Results for films with (0001) faces that contain gold: surface energy and mean nearest-neighbour distance

We calculate surface energy and mean nearest-neighbour distance for 8 films with (0001) faces that contain gold with PET-OMat-S, running UPET, and list the results below.

```json
[
  {"crystal": "Cu3AuO2(0001)", "crystal structure": "R-3m", "film": "8.7 Å", "surface energy (J/m²)": 0.51, "mean nearest-neighbour distance (Å)": 1.90},
  {"crystal": "Li2AuP(0001)", "crystal structure": "P6_3/mmc", "film": "15.6 Å", "surface energy (J/m²)": 0.38, "mean nearest-neighbour distance (Å)": 2.52},
  {"crystal": "CuAu2(0001)", "crystal structure": "P-3m1", "film": "19.9 Å", "surface energy (J/m²)": 0.62, "mean nearest-neighbour distance (Å)": 2.67},
  {"crystal": "Mg3Au(0001)", "crystal structure": "P-3c1", "film": "12.9 Å", "surface energy (J/m²)": 0.78, "mean nearest-neighbour distance (Å)": 2.77},
  {"crystal": "ScAu3(0001)", "crystal structure": "P6_3/mmc", "film": "12.0 Å", "surface energy (J/m²)": 0.97, "mean nearest-neighbour distance (Å)": 2.88},
  {"crystal": "Au(0001)", "crystal structure": "hcp", "film": "9.6 Å", "surface energy (J/m²)": 0.62, "mean nearest-neighbour distance (Å)": 2.92},
  {"crystal": "Ag3Au(0001)", "crystal structure": "P6_3/mmc", "film": "7.2 Å", "surface energy (J/m²)": 0.73, "mean nearest-neighbour distance (Å)": 2.92},
  {"crystal": "Ag2Au(0001)", "crystal structure": "CdI2 type", "film": "7.2 Å", "surface energy (J/m²)": 0.80, "mean nearest-neighbour distance (Å)": 2.94}
]
```

The surface energy is highest for ScAu3(0001) (0.97 J/m²) and lowest for Li2AuP(0001) (0.38 J/m²). We see a general tendency for a larger mean nearest-neighbour distance to go with a higher surface energy. Au(0001) and Mg3Au(0001) do not fit the tendency. With the larger mean nearest-neighbour distance (2.92 Å against 2.77 Å), Au(0001) still has the lower surface energy (0.62 J/m² against 0.78 J/m²).